**Calculated mean nearest-neighbour distance, formation energy and density for crystals that contain cadmium**

This table collects calculated mean nearest-neighbour distance, formation energy and density for 13 crystals that contain cadmium. The method throughout is SevenNet-0, and the program is SevenNet.

```
crystal	mean nearest-neighbour distance (Å)	formation energy (eV/atom)	density (g/cm³)
Cd8Ni3Ir3 (C2/m)	2.67	0.142	11.053
HfCdO3 (R3c)	2.10	-2.563	8.590
HfCd2SnO6 (I4/m)	2.13	-1.927	7.955
CdHgTeSe (R3m)	2.76	-0.359	6.436
MnCdSe2 (I4_1/amd)	2.77	-0.426	6.153
Cd7HgSe8 (Cm)	2.69	-0.576	5.582
ZnCd3Te3Se (R3m)	2.67	-0.516	5.451
Ca2ZnCdO4 (P4/mmm)	2.34	-2.052	5.115
Al2CdTe2Se2 (C2)	2.53	-0.672	4.624
CdSO4 (Cmcm)	1.63	-1.392	4.517
Be3CdO4 (Amm2)	1.68	-2.128	4.396
MgCdS2 (P4/mmm)	2.69	-0.936	4.261
Mg3CdN (Pm-3m)	2.39	-0.323	3.852
```

The formation energy and the mean nearest-neighbour distance tend to go together here. Where the formation energy is higher, the mean nearest-neighbour distance is mostly larger as well. One exception is Mg3CdN. Its formation energy is higher than that of MgCdS2 (-0.323 eV/atom against -0.936 eV/atom), yet its mean nearest-neighbour distance is smaller (2.39 Å against 2.69 Å). Another case that does not follow the tendency involves Cd8Ni3Ir3 and MnCdSe2. With 0.142 eV/atom, the formation energy of Cd8Ni3Ir3 is higher than the -0.426 eV/atom of MnCdSe2, while the mean nearest-neighbour distance of Cd8Ni3Ir3 is smaller, 2.67 Å against 2.77 Å. Of the crystals listed, MnCdSe2 has the largest mean nearest-neighbour distance, at 2.77 Å, and CdSO4 has the smallest mean nearest-neighbour distance, at 1.63 Å.